### Maximum lasting d-shell moment, band gap and maximum instantaneous d-shell moment across crystals that contain oxygen

The table lists the maximum lasting d-shell moment, band gap and maximum instantaneous d-shell moment of 8 crystals that contain oxygen, which we calculate with PBEsol+DMFT in w2dynamics 1.1.5 on the bands of Quantum ESPRESSO 7.5. Before these calculations, the crystal structures are relaxed with HSE06. DMFT describes the paramagnet at 600 K. The mean atomic mass follows from the formula alone and is not a result of the calculations. Whether each of these crystals can actually be made lies outside what these calculations show, and some exist only on paper.

\begin{tabular}{lrrrrr}
\hline
crystal & structure & max. lasting moment of a d shell (μB) & band gap (eV) & max. instantaneous moment of a d shell (μB) & mean atomic mass (u) \\
\hline
RuPb2BiO6 & Fm-3m & 2.4 & 0.39 & 2.7 & 82 \\
Au2MoO4 & spinel & 0.0 & 0.96 & 1.6 & 79 \\
Ba2RuBiO6 & Fm-3m & 2.5 & 0.56 & 2.8 & 68 \\
Ba2ScRuO6 & Fm-3m & 2.3 & 1.15 & 2.6 & 52 \\
BaCaInRuO6 & F-43m & 2.4 & 1.38 & 2.7 & 49 \\
MgMnW2O8 & P-1 & 4.8 & 2.82 & 4.8 & 48 \\
BaCaRuBO6 & F-43m & 2.2 & 0.80 & 2.6 & 39 \\
MgVO3 & Cmcm & 1.0 & 1.51 & 1.6 & 25 \\
\hline
\end{tabular}

Crystals with a larger band gap tend to have a lower mean atomic mass, although the trend is not strict. Compared with BaCaRuBO6, Ba2ScRuO6 has a larger band gap (1.15 eV against 0.80 eV) but a higher mean atomic mass (52 u against 39 u), contrary to the trend. With 2.82 eV, MgMnW2O8 tops the table in band gap, and RuPb2BiO6 comes last with 0.39 eV.